**Computed ionisation energy and minimum direct gap of films with (11-20) faces**

The table covers 13 films with (11-20) faces. Their ionisation energy and minimum direct gap were not measured but calculated, using HSE06@PBE as implemented in GPAW 26.7.0. The structures used here had first been relaxed with r2SCAN.

| crystal | crystal structure | film | ionisation energy (eV) | minimum direct gap (eV) |
|---|---|---|---|---|
| NaSbO3(11-20) | R-3 | 8.0 Å | 8.2 | 3.7 |
| Li2TaNbO6(11-20) | R-3 | 5.2 Å | 8.1 | 5.4 |
| CdS(11-20) | wurtzite | 6.2 Å | 6.7 | 2.9 |
| MgHgSe2(11-20) | R3m | 6.4 Å | 6.2 | 2.2 |
| Al2GaAs2P(11-20) | P3m1 | 4.0 Å | 6.1 | 2.8 |
| MgZn2Te3(11-20) | P3m1 | 8.7 Å | 5.9 | 2.8 |
| RbYS2(11-20) | R-3m | 4.1 Å | 5.9 | 4.0 |
| AlInAs2(11-20) | R3m | 4.2 Å | 5.8 | 2.6 |
| Mg2PCl(11-20) | P-6m2 | 9.0 Å | 5.5 | 2.7 |
| AlGa2Sb3(11-20) | P3m1 | 4.4 Å | 5.2 | 1.9 |
| NaYS2(11-20) | R-3m | 5.9 Å | 5.2 | 2.9 |
| Ge2SnTe2Se(11-20) | P3m1 | 8.4 Å | 5.1 | 1.3 |
| InAlSb2(11-20) | R3m | 9.0 Å | 5.0 | 1.6 |

Where the ionisation energy was higher, the minimum direct gap was mostly larger too. Not every pair followed it. MgHgSe2(11-20) had a higher ionisation energy than NaYS2(11-20) (6.2 eV against 5.2 eV), but a minimum direct gap of 2.2 eV, which was smaller than the 2.9 eV of NaYS2(11-20). NaSbO3(11-20) and Li2TaNbO6(11-20) showed that a similar ionisation energy (8.2 eV against 8.1 eV) need not mean a similar minimum direct gap: they had 3.7 eV and 5.4 eV.